The values in the table below are the maximum atomic spin moments of 7 crystals that contain manganese, calculated with optB88-vdW using VASP. I should add that the structures used here had already been relaxed with PBEsol. The mean atomic mass follows from the formula of each crystal and is not one of the calculated results.

```
crystal       structure  mean atomic mass (u)  max. spin moment of an atom (μB)
Mn3Co3Ni2N2        Pmmm                    49                               2.4
Mn2ZnNi4Si         R-3m                    55                               3.2
MnNi2Ge         Heusler                    61                               3.3
Mn2Ni4HgSi         R-3m                    72                               3.3
MnFeCoNi6Pd3         Pm                    70                               3.5
MnFe2Ni6Pd3          Pm                    70                               3.5
MnCdSe2            C2/m                    81                               4.1
```

- No crystal in the table has a maximum atomic spin moment above that of MnCdSe2, which is 4.1 μB, or below that of Mn3Co3Ni2N2, which is 2.4 μB.
- The mean atomic mass and the maximum atomic spin moment broadly go together here, so that a higher mean atomic mass usually comes with a larger maximum atomic spin moment.
- Mn2Ni4HgSi and MnFeCoNi6Pd3 go against the trend. With a mean atomic mass of 72 u, Mn2Ni4HgSi lies above MnFeCoNi6Pd3 at 70 u, while its maximum atomic spin moment is smaller, at 3.3 μB against 3.5 μB.